## Ionisation energy, minimum direct gap and electron affinity of films with (11-20) faces, computed values

The ionisation energy, minimum direct gap and electron affinity of the 9 films with (11-20) faces in the following table are calculated values, obtained with HSE06 as implemented in VASP. Each structure entered these calculations after a prior relaxation with PBE.

| crystal | crystal structure | film | ionisation energy (eV) | minimum direct gap (eV) | electron affinity (eV) |
|---|---|---|---|---|---|
| In2BiSb(11-20) | R3m | 7.2 Å | 4.7 | 0.7 | 4.01 |
| ScGaN2(11-20) | P3m1 | 5.1 Å | 5.0 | 2.6 | 2.52 |
| Ge2SnTe2Se(11-20) | P3m1 | 8.5 Å | 5.1 | 1.2 | 3.97 |
| SrCeO3(11-20) | P3m1 | 3.9 Å | 5.4 | 3.8 | 1.66 |
| AlGaInAs3(11-20) | P3m1 | 10.4 Å | 5.5 | 1.7 | 3.96 |
| LaLuO3(11-20) | P3m1 | 3.8 Å | 5.5 | 4.3 | 1.37 |
| Al2PN(11-20) | P3m1 | 7.0 Å | 5.8 | 2.4 | 3.41 |
| AlB2AsP2(11-20) | P3m1 | 7.0 Å | 5.9 | 1.6 | 4.38 |
| ZnHgSeS(11-20) | R3m | 8.3 Å | 6.4 | 2.1 | 4.30 |

In general, a larger electron affinity goes along with a smaller minimum direct gap in this set. The tendency does not hold for every pair. AlB2AsP2(11-20) has the larger electron affinity (4.38 eV against 4.01 eV for In2BiSb(11-20)), yet its minimum direct gap of 1.6 eV is larger than that of In2BiSb(11-20), at 0.7 eV.